### Results for crystals of space group Cmmm that contain oxygen: band gaps

The table below lists the band gaps I have calculated so far for 9 crystals of space group Cmmm that contain oxygen, using PBEsol in FLEUR MaX-R8.1. For the structures I used geometries previously relaxed with PBE. The mean atomic mass in the table is not a calculated result. It follows directly from the formula of each crystal. With PBEsol, calculated band gaps usually come out smaller than the measured values.

```
crystal  band gap (eV)  mean atomic mass (u)
Ta2O5              2.1                  63.1
BiSbO4             0.8                  65.8
MgZnO2             1.9                  30.4
YbNbO4             0.0                  55.0
NbVO4              0.0                  34.6
TaAlO4             1.8                  45.3
MnGeO4             0.0                  31.9
SrMn2O3            0.0                  40.9
SiSn3O8            0.9                  42.7
```

The values of band gap do not follow the mean atomic mass in any obvious way.